The table reports gap between filled and empty levels, distance to the site's neighbours and change in volume per atom for 9 point defects in crystals that contain iodine. These values were not measured but calculated, with PBEsol in GPAW.

```
crystal     crystal structure                                                                defect  gap between filled and empty levels (eV)  mean distance to neighbours (Å)  change in volume (%)
CsRbIBr                P4/mmm                                            Cl-doped, cell of 32 atoms                                      3.85                             3.57                 -0.49
KI                       Immm  Se-doped, −2.25% biaxial strain in the (110) plane, cell of 32 atoms                                      0.19                             3.40                 -0.09
BaI2                    P-62m                                            Se-doped, cell of 27 atoms                                      0.55                             3.23                 -1.00
SrLi4Se2I2             P4/mmm                                            Cl-doped, cell of 36 atoms                                      2.26                             3.12                 -1.63
CsGeI2Br                 Pmm2                                                              12.5% Se                                      0.00                             2.52                 -3.12
LiI                  wurtzite                                             S-doped, cell of 36 atoms                                      0.20                             2.45                 -2.37
CsICl2                   R-3m                                            Se-doped, cell of 32 atoms                                      0.00                             2.40                 -1.32
Zn2PI                     R3m                                             S-doped, cell of 28 atoms                                      0.00                             2.37                 -0.53
CdHgPI                   Pmm2                                                                25% Al                                      0.00                             2.36                 -1.42
```

A broad positive relation between gap between filled and empty levels and distance to the site's neighbours is seen: the crystals with a larger gap between filled and empty levels mostly show a larger distance to the site's neighbours. Counter to the trend, Cl-doped SrLi4Se2I2 shows a distance to the site's neighbours of 3.12 Å, which is smaller than the 3.40 Å found for Se-doped KI, even though Cl-doped SrLi4Se2I2 has the larger gap between filled and empty levels (2.26 eV against 0.19 eV).